### Computed defect formation energy and gap between filled and empty levels for point defects in crystals that contain magnesium

Here we look at 11 point defects in crystals that contain magnesium. For each one, PBE calculations in CP2K 2026.2 gave the defect formation energy and gap between filled and empty levels shown in the table.

| crystal | crystal structure | defect | defect formation energy (eV) | gap between filled and empty levels (eV) |
|---|---|---|---|---|
| MgZnSe2 | P3m1 | Se-on-Zn antisite, cell of 36 atoms | 3.1 | 0.95 |
| Mg2ZnS3 | Immm | Zn-on-S antisite (site 2 of 2), cell of 30 atoms | 4.7 | 0.03 |
| MgCd3HgTe5 | Imm2 | Te-on-Cd antisite (site 2 of 3), cell of 30 atoms | 2.4 | 0.47 |
| MgMnF4 | Cmmm | F vacancy (next to 1 Mg and 2 Mn), cell of 23 atoms | 5.5 | 0.56 |
| Mg2TiGeO6 | R3 | Mg-on-Ge antisite, cell of 40 atoms | 2.0 | 0.03 |
| MgZn2O3 | P3m1 | O vacancy (site 5 of 6), cell of 35 atoms | 5.1 | 0.89 |
| MgCdSn2O6 | R3 | O interstitial, cell of 41 atoms | 1.9 | 1.24 |
| MgAl4CdO8 | F-43m | Li interstitial, cell of 29 atoms | 2.9 | 0.00 |
| MgSnP2 | I-42d | Mg-on-Sn antisite, cell of 32 atoms | 1.2 | 0.00 |
| MgPb3Se4 | R-3m | Mg vacancy, cell of 31 atoms | 3.2 | 0.00 |
| Mg2SiGeO6 | Cm | O vacancy (next to 1 Ge and 2 Mg), cell of 29 atoms | 3.3 | 3.40 |

There is no clear tendency between defect formation energy and gap between filled and empty levels among these crystals.

All defects here are neutral. Their energies assume that atoms are exchanged with the pure elements.